This data set lists the distance to the site's neighbours and change in volume per atom of 7 oxygen-doped crystals that contain carbon. All values were calculated with HSE06 in the unnamed plane-wave code.

```
crystal,crystal structure,defect,mean distance to neighbours (Å),change in volume (%)
Y3SnC,Pm-3m,"O-doped, cell of 35 atoms",2.45,-1.095
Sc2C,CdI2 type,"O-doped, cell of 27 atoms",2.29,-2.048
SiC,zinc blende,"O-doped, cell of 54 atoms",2.00,-0.188
Ti2AlC,P6_3/mmc,"O-doped, cell of 32 atoms",2.10,-1.022
YC2,I4/mmm,"O-doped, cell of 24 atoms",1.43,0.289
Hf8CN4,R-3m,"O-doped, cell of 26 atoms",2.28,-0.065
B13C2,R-3m,"O-doped, cell of 60 atoms",1.88,0.441
```

Of the crystals listed, O-doped YC2 has the smallest distance to the site's neighbours (1.43 Å) and O-doped Y3SnC the largest (2.45 Å). As a rule, though not without exception, a larger distance to the site's neighbours is accompanied by a smaller change in volume per atom in this set.

The trend does not hold for O-doped Y3SnC and O-doped Sc2C. Although O-doped Y3SnC has the larger distance to the site's neighbours of the two (2.45 Å versus 2.29 Å), its change in volume per atom of −1.095 % is larger than that of O-doped Sc2C (−2.048 %). For O-doped Sc2C and O-doped Hf8CN4, the distance to the site's neighbours is much the same, 2.29 Å as against 2.28 Å. The change in volume per atom is not: −2.048 % for O-doped Sc2C and −0.065 % for O-doped Hf8CN4.